Listed here are the formation energy and lattice parameter a of 12 crystals of space group F-43m that contain oxygen. All values were obtained from SevenNet-l3i5 calculations run in SevenNet.

| crystal | formation energy (eV/atom) | a (Å) |
|---|---|---|
| BaSeO4 | −1.505 | 7.6809 |
| TlClO4 | −0.245 | 7.7823 |
| BaCaAlRuO6 | −2.226 | 7.8396 |
| BaLiScTeO6 | −1.880 | 7.9575 |
| KLaHfTiO6 | −3.100 | 8.0601 |
| BaSrTiNbO6 | −2.941 | 8.1159 |
| SrLiZrNbO6 | −2.768 | 8.1953 |
| BaNaLaTeO6 | −2.168 | 8.2742 |
| CaZrSnPbO6 | −2.239 | 8.2813 |
| BaSrHfNbO6 | −3.028 | 8.2958 |
| BaSrZrNbO6 | −2.964 | 8.3496 |
| BaSrDyTaO6 | −3.147 | 8.4803 |

Of all entries, BaSrDyTaO6 has the largest lattice parameter a, at 8.4803 Å, while BaSeO4 has the smallest lattice parameter a, at 7.6809 Å. Where a crystal has a higher formation energy than another, its lattice parameter a is in most cases smaller. An exception is found for CaZrSnPbO6 and KLaHfTiO6: CaZrSnPbO6 has the higher formation energy of the two (−2.239 eV/atom against −3.100 eV/atom), yet its lattice parameter a is larger (8.2813 Å against 8.0601 Å).